Minimum direct gap, electron affinity and ionisation energy of films with (010) faces

Calculated values, PBE in CP2K: minimum direct gap, electron affinity and ionisation energy for 6 films with (010) faces, one row per crystal. Geometries: relaxed earlier with PBEsol, then kept fixed for these calculations.

| crystal | crystal structure | film | minimum direct gap (eV) | electron affinity (eV) | ionisation energy (eV) |
|---|---|---|---|---|---|
| Si3Ge2Sn(010) | Imm2 | 8.1 Å, H-capped | 0.89 | 3.32 | 4.210 |
| AlInCu2O4(010) | C2/m | 7.6 Å | 0.20 | 4.29 | 4.484 |
| ScAlIn2N4(010) | – | 8 Å, N at the surface | 1.23 | 3.64 | 4.860 |
| Al3Ga2P4N(010) | Cm | 5.6 Å | 0.76 | 4.93 | 5.582 |
| ScTaO4(010) | P2/c | 11.4 Å | 4.08 | 2.97 | 7.008 |
| AlHO2(010) | Pnma | 5.7 Å | 4.44 | 2.85 | 7.280 |

Where the minimum direct gap is larger, the electron affinity is usually smaller. The rule is not strict. Compare ScAlIn2N4(010) and Si3Ge2Sn(010). The minimum direct gap of ScAlIn2N4(010) is larger (1.23 eV against 0.89 eV), and still its electron affinity is larger (3.64 eV against 3.32 eV). I split the table: the 3 crystals that contain oxygen average 2.91 eV in minimum direct gap, the remaining ones 0.96 eV. The minimum direct gap runs from 0.20 eV for AlInCu2O4(010) up to 4.44 eV for AlHO2(010).